# Point defects in crystals that contain germanium: computed change in volume per atom and substitution energy

This memo covers 15 point defects in crystals that contain germanium. For each one the table gives change in volume per atom and substitution energy, as calculated with SevenNet-0 in SevenNet.

```
crystal   crystal structure                                                               defect  change in volume (%)  substitution energy (eV)
ZrGeO4                 F222  As-doped, +1.5% biaxial strain in the (110) plane, cell of 30 atoms                   5.2                      5.42
GeO2               P4_2/mnm                                           Sb-doped, cell of 24 atoms                   4.4                      1.56
CaPd2Ge2             I4/mmm                                           Pb-doped, cell of 25 atoms                   4.3                      0.79
Ge7C                   P3m1                                           In-doped, cell of 32 atoms                   1.2                      0.59
Ge3N4                P6_3/m                                            C-doped, cell of 28 atoms                   1.2                      2.31
SiGe            zinc blende                                           Al-doped, cell of 32 atoms                   0.7                     -0.02
SiGe3                  P3m1                                           Al-doped, cell of 36 atoms                   0.4                      0.24
Si3GeSn2               Imm2                                            P-doped, cell of 30 atoms                   0.3                     -0.18
HfGeSe               P4/nmm                                           Cl-doped, cell of 48 atoms                   0.2                      0.22
WSiGe                  I4mm                                           Zn-doped, cell of 27 atoms                   0.0                      0.43
Si5GeC4                  Cm                                            P-doped, cell of 30 atoms                  -0.1                      0.88
Si9Ge7                 P3m1                                            P-doped, cell of 48 atoms                  -0.3                     -0.21
Si2GeSn               P-4m2                                           As-doped, cell of 32 atoms                  -1.3                     -0.35
Si2Ge3Sn               P3m1                                           Al-doped, cell of 24 atoms                  -2.0                     -0.43
Si4GeC3               P-43m                                            N-doped, cell of 32 atoms                  -4.5                     -3.73
```

As-doped ZrGeO4 comes out on top for change in volume per atom with 5.2 %, while N-doped Si4GeC3 sits at the bottom with -4.5 %. Sorting by substitution energy mostly sorts by change in volume per atom as well: crystals with a higher substitution energy generally show a larger change in volume per atom. The trend breaks for P-doped Si5GeC4 and Al-doped SiGe. With 0.88 eV against -0.02 eV, the substitution energy of P-doped Si5GeC4 is higher, while its change in volume per atom of -0.1 % is smaller than the 0.7 % of Al-doped SiGe. Taking the 9 crystals that contain silicon as one group, their mean change in volume per atom is -0.8 %, while the rest of the table averages 2.8 %.

All defects here are neutral. Energies refer to atoms exchanged with the pure elements.